Calculated densities of states near the Fermi level of crystals of space group I4mm

We calculate the densities of states near the Fermi level of 18 crystals of space group I4mm with PW91, using FLEUR, and collect the results in the table below. All crystal structures are relaxed beforehand with PBEsol. Only the mean atomic mass derives from the formula itself, not from the calculations.

| crystal | mean atomic mass (u) | DOS within 0.2 eV of the Fermi level (states/eV per atom) |
|---|---|---|
| WSiGe | 94.9 | 0.158 |
| GaMoAs | 80.2 | 0.222 |
| AlCuAg | 66.1 | 0.224 |
| GaCuAg | 80.4 | 0.240 |
| LaAl3Au | 83.4 | 0.258 |
| HfTi2C2N | 52.0 | 0.261 |
| CuAgAu | 122.8 | 0.295 |
| BaPtSi3 | 83.3 | 0.336 |
| Ti2TaC2N | 52.5 | 0.344 |
| ZrHfNbN3 | 67.4 | 0.383 |
| In2AgSn2 | 115.0 | 0.453 |
| GdAl3Ni | 59.4 | 0.505 |
| ZrHfCu | 111.1 | 0.538 |
| BaFe2AsP | 71.0 | 0.562 |
| TiTaNbSi3 | 67.7 | 0.633 |
| Ni6SbTe2 | 81.0 | 0.699 |
| Ni6SbS2 | 59.8 | 0.808 |
| ZrTaCu | 111.9 | 0.931 |

No consistent trend links the density of states near the Fermi level to the mean atomic mass among the crystals listed. With 0.931 states/eV per atom, ZrTaCu tops the table in density of states near the Fermi level, and WSiGe comes last with 0.158 states/eV per atom.